**Point defects in crystals that contain platinum: calculated defect formation energy, maximum shift of a host atom and outward shift of the neighbours**

For 16 point defects in crystals that contain platinum, the table reports the defect formation energy, maximum shift of a host atom and outward shift of the neighbours. All entries come from SevenNet-0 calculations that we run in SevenNet.

| crystal | crystal structure | defect | defect formation energy (eV) | max. shift of a host atom (Å) | mean outward shift of neighbours (Å) |
|---|---|---|---|---|---|
| Nb3Pt | Pm-3n | Nb-on-Pt antisite, cell of 32 atoms | −0.4 | 0.0 | −0.01 |
| NiPtMo | Imm2 | Pt-on-Ni antisite, cell of 27 atoms | −0.1 | 0.1 | 0.04 |
| PtTe2 | CdI2 type | Pt-on-Te antisite, cell of 27 atoms | 0.2 | 0.5 | −0.26 |
| K2PtH6 | Fm-3m | H vacancy, cell of 35 atoms | 0.3 | 0.3 | 0.29 |
| Ni2PdPt | Pmmm | Pd-on-Pt antisite, cell of 32 atoms | 0.3 | 0.0 | 0.00 |
| PtIrMo6 | Pm-3 | Mo-on-Ir antisite, cell of 32 atoms | 0.4 | 0.0 | 0.01 |
| VPtSi | half-Heusler | V vacancy, cell of 23 atoms | 0.6 | 0.1 | −0.06 |
| FePt | P4/mmm | Fe-on-Pt antisite, +1.6% biaxial strain in the (001) plane, cell of 32 atoms | 0.9 | 0.1 | 0.06 |
| CuPt3 | Cu3Au type | Cu vacancy, cell of 31 atoms | 0.9 | 0.0 | −0.03 |
| Li2PtSb | F-43m | Sb vacancy, cell of 31 atoms | 1.0 | 0.9 | −0.37 |
| CoPt3Si4 | Pm | Si vacancy (next to 1 Co and 5 Pt), cell of 31 atoms | 1.1 | 0.2 | 0.06 |
| TiPt3 | Cmmm | Pt vacancy (site 1 of 2), −0.5% biaxial strain in the (110) plane, cell of 31 atoms | 1.3 | 0.1 | −0.04 |
| Fe2Ni3Pt3 | Pmm2 | Fe vacancy (site 1 of 2), cell of 31 atoms | 1.3 | 0.1 | 0.01 |
| YPt2Si2 | P4/nmm | Si-on-Pt antisite (4-fold site), cell of 30 atoms | 1.5 | 0.0 | 0.01 |
| PtS2 | – | S-on-Pt antisite, sheet, cell of 36 atoms | 1.5 | 0.1 | 0.04 |
| LaPtSb | half-Heusler | Sb vacancy, cell of 23 atoms | 2.2 | 0.2 | 0.19 |

With 2.2 eV, the Sb vacancy in LaPtSb reaches the highest defect formation energy of the set. The Nb-on-Pt antisite in Nb3Pt marks the other end with −0.4 eV. In this set, the outward shift of the neighbours does not follow the defect formation energy in any evident way. We consider only neutral defects, and their energies use the pure elements as reference for added or removed atoms.